## Computed mean nearest-neighbour distance and formation energy for crystals that contain mercury

The following 17 crystals that contain mercury are shown with mean nearest-neighbour distance and formation energy. The calculations used r2SCAN and were run in VASP.

| crystal | mean nearest-neighbour distance (Å) | formation energy (eV/atom) |
|---|---|---|
| Hg7SeS6 (Imm2) | 2.571 | -0.1994 |
| MgHg2O3 (P3m1) | 2.078 | -1.0737 |
| MgCdHgO3 (Cm) | 2.064 | -1.4237 |
| K2HgO2 (I4/mmm) | 2.250 | -1.1989 |
| Hg6Te3Se2S (P3m1) | 2.708 | -0.1852 |
| HgSbAsO6 (P312) | 1.925 | -1.2464 |
| Hg5Te4Se (R3m) | 2.797 | -0.1933 |
| AlHgSbSe (R3m) | 2.545 | -0.3456 |
| ZnHgPbS3 (C2) | 2.486 | -0.4968 |
| Sr2HgPt (R3m) | 3.018 | -0.5814 |
| Cd4Hg2TeSe5 (P3m1) | 2.684 | -0.5534 |
| HgPbO3 (R32) | 2.212 | -0.7027 |
| Mg6HgO7 (I4/mmm) | 2.076 | -2.5244 |
| Zn4Hg2TeSe5 (P3m1) | 2.516 | -0.5623 |
| HgPb3Se2S2 (Cm) | 2.739 | -0.4420 |
| ZnHgSb (P4/nmm) | 2.900 | 0.0539 |
| Hg6Sb3As (R-3m) | 2.827 | 0.2636 |

- The formation energy and the mean nearest-neighbour distance tend to go together. A higher formation energy usually comes with a larger mean nearest-neighbour distance.
- One exception is Hg7SeS6 against Sr2HgPt. Hg7SeS6 has the higher formation energy (-0.1994 eV/atom against -0.5814 eV/atom), but its mean nearest-neighbour distance is smaller: 2.571 Å against 3.018 Å.
- Crystals that contain magnesium, 3 of them, have a mean formation energy of -1.6739 eV/atom. The remaining ones have a mean of -0.4564 eV/atom.